## Mean nearest-neighbour distance and effective electron mass of selected crystals of space group P1

The following table summarizes calculated mean nearest-neighbour distance and effective electron mass for 7 crystals of space group P1. The calculations employed PBE as implemented in VASP.

```
crystal        mean nearest-neighbour distance (Å)  electron mass (mₑ)
TiSi2GeN4O2                                   1.71               1.997
YScSiGeO7                                     1.78               0.543
ScAl5WO12                                     1.89               3.200
ZrTi3O8                                       1.93               0.744
Al3In5O12                                     1.98               0.213
MgZn2CdO4                                     2.02               0.175
Cs4NaLi3Si2O8                                 2.02               0.453
```

Of all entries, ScAl5WO12 shows the largest effective electron mass, 3.200 mₑ, whereas the effective electron mass of MgZn2CdO4, 0.175 mₑ, is the smallest. With some exceptions, the crystals with a larger mean nearest-neighbour distance show a smaller effective electron mass. One departure from the trend concerns ScAl5WO12 and TiSi2GeN4O2: the mean nearest-neighbour distance of ScAl5WO12 is larger (1.89 Å versus 1.71 Å), yet its effective electron mass (3.200 mₑ) is larger than that of TiSi2GeN4O2 (1.997 mₑ).